Table of change in volume per atom and distance to the site's neighbours for point defects in crystals that contain arsenic

All 10 point defects in crystals that contain arsenic in the table were run through the unnamed code with r2SCAN+D4 to obtain their change in volume per atom and distance to the site's neighbours.

```
crystal      crystal structure                                                                defect  change in volume (%)  mean distance to neighbours (Å)
Al4Ga2As3P3               P3m1                                            Mg-doped, cell of 48 atoms                   0.7                           2.4801
AlGaAsN                   Pmm2                                                               12.5% C                   0.5                           2.0084
Al2In2SbAs3               Pmm2                                            Te-doped, cell of 32 atoms                   2.2                           2.8131
Al4SbAs2P                P-42m                                            Se-doped, cell of 64 atoms                   0.3                           2.5710
Ag3AsS4                 Pmn2_1                                            Se-doped, cell of 32 atoms                   0.7                           2.5846
AlGa2SbAs2                P3m1                                                                25% Zn                  −1.0                           2.5692
InAs                      Imm2  Cd-doped, +2.25% biaxial strain in the (110) plane, cell of 32 atoms                  −0.6                           2.6737
Ga7As3P4                    R3                                            In-doped, cell of 28 atoms                   1.7                           2.5447
In6SbAs5                    Pm                                                              16.7% Cd                  −0.7                           2.6366
Ga2CuAsSe2               I-4m2                                            Bi-doped, cell of 30 atoms                   2.2                           2.6446
```

- The largest distance to the site's neighbours in the table belongs to Te-doped Al2In2SbAs3 (2.8131 Å), the smallest distance to the site's neighbours to AlGaAsN with 12.5% C (2.0084 Å).
- No clear relation between change in volume per atom and distance to the site's neighbours shows up in this table.
- Mean distance to the site's neighbours: 2.7078 Å for the 3 crystals that contain indium, 2.4861 Å for all others.